## Computed maximum zone-centre phonon frequency without LO shift and volume per atom for a set of crystals of three elements

For 9 crystals of three elements, the maximum zone-centre phonon frequency without LO shift and volume per atom were calculated with SCAN using VASP, and the results are given below.

| crystal | max. phonon at Γ, no LO shift (cm⁻¹) | volume per atom (Å³) |
|---|---|---|
| BaTiO3 (R3m) | 532.0 | 13.0 |
| Ba3SeS2 (P-6m2) | 234.3 | 34.1 |
| HfNiSi (half-Heusler) | 309.3 | 15.6 |
| GaInAs2 (P-4m2) | 247.4 | 25.5 |
| ZrBeSi (P6_3/mmc) | 673.8 | 14.5 |
| SrTiO3 (cubic perovskite) | 547.7 | 11.9 |
| KMgH3 (cubic perovskite) | 1173.3 | 12.6 |
| In2SbP (P-4m2) | 278.9 | 29.9 |
| KMgF3 (cubic perovskite) | 491.9 | 12.4 |

The highest maximum zone-centre phonon frequency without LO shift in the table is found for KMgH3 (1173.3 cm⁻¹), the lowest for Ba3SeS2 (234.3 cm⁻¹). The maximum zone-centre phonon frequency without LO shift and the volume per atom largely run in opposite directions: the larger the volume per atom, the lower the maximum zone-centre phonon frequency without LO shift in most cases. Against this tendency, the maximum zone-centre phonon frequency without LO shift of ZrBeSi (673.8 cm⁻¹) is higher than that of KMgF3 (491.9 cm⁻¹), even though the volume per atom of ZrBeSi (14.5 Å³) is larger than that of KMgF3 (12.4 Å³).